### Computed density of states near the Fermi level and formation energy of crystals of four elements

The table gives density of states near the Fermi level and formation energy of 14 crystals of four elements. These are calculated values, obtained with PBE in VASP 6.6.1. Note on the mass column: it is taken from the formula and was not calculated.

```
crystal      structure  DOS within 0.2 eV of the Fermi level (states/eV per atom)  formation energy (eV/atom)  mean atomic mass (u)
Ag2Au2SeO         Amm2                                                      0.085                        0.03                   117
BaInCuH6         F-43m                                                      0.132                       -0.01                    36
Ga2In3As3N2        R3m                                                      0.164                        0.07                    74
CoNiPtSi6         I4mm                                                      0.164                       -0.43                    53
Li2Mg3As2S      P4/mmm                                                      0.188                       -0.76                    34
Ga2In2SbN3          P1                                                      0.212                        0.11                    67
Zn6SiGeO2         Imm2                                                      0.215                       -0.22                    52
NbWMoSi6          I4mm                                                      0.221                       -0.43                    60
La2AgAu4Pb        R-3m                                                      0.398                       -0.63                   173
CrFeBP          Pmn2_1                                                      0.606                       -0.22                    37
Ti3PdSi2Ge2         Pm                                                      0.702                       -0.37                    56
Ti3CoRuMo         P4mm                                                      0.768                       -0.41                    67
CoNi3Ag2Sn2         Pm                                                      0.793                        0.05                    86
TiTaAlCo          Pmmm                                                      1.052                       -0.23                    79
```

The density of states near the Fermi level ranges from 0.085 states/eV per atom for Ag2Au2SeO to 1.052 states/eV per atom for TiTaAlCo. The density of states near the Fermi level does not follow the mean atomic mass in any clear way in this set. The 3 crystals that contain titanium have a mean density of states near the Fermi level of 0.841 states/eV per atom. The others average 0.289 states/eV per atom.